For 19 crystals of space group R-3m, we report the volume per atom and formation energy as obtained from calculations with PET-MAD-S 1.6, run in UPET 0.3.1.

```
crystal     volume per atom (Å³)  formation energy (eV/atom)
Rb4TeS                      44.8                     −1.2131
K4ZnP2                      34.0                     −0.5412
K2NaAu3Sb2                  29.4                     −0.4560
Ag4TeS                      22.4                     −0.0535
NaAg4Sb2                    22.4                     −0.1004
Tl4C3                       19.5                      1.4903
Pd3GePb2                    19.1                     −0.2581
GaInP2                      18.7                     −0.0490
InCu                        17.6                      0.1243
Li4InCuSn2                  17.3                     −0.2491
CuAu6                       17.0                      0.0024
NbAl                        17.0                     −0.1872
BaCaF4                      16.6                     −4.1861
AlAg                        16.5                     −0.0354
WMo                         16.3                      0.4796
AlMo                        15.1                      0.0214
Ti8C5                       12.4                     −0.9007
Hf2Al4C5                    11.8                     −0.5741
NaGaF4                      11.1                     −2.8338
```

No clear trend connects the volume per atom with the formation energy here. A close match in volume per atom does not imply a close match in formation energy, as the comparison of BaCaF4 and AlAg shows: their volumes per atom are 16.6 Å³ and 16.5 Å³, their formation energies −4.1861 eV/atom and −0.0354 eV/atom. Among the crystals listed, the largest volume per atom belongs to Rb4TeS (44.8 Å³) and the smallest volume per atom to NaGaF4 (11.1 Å³).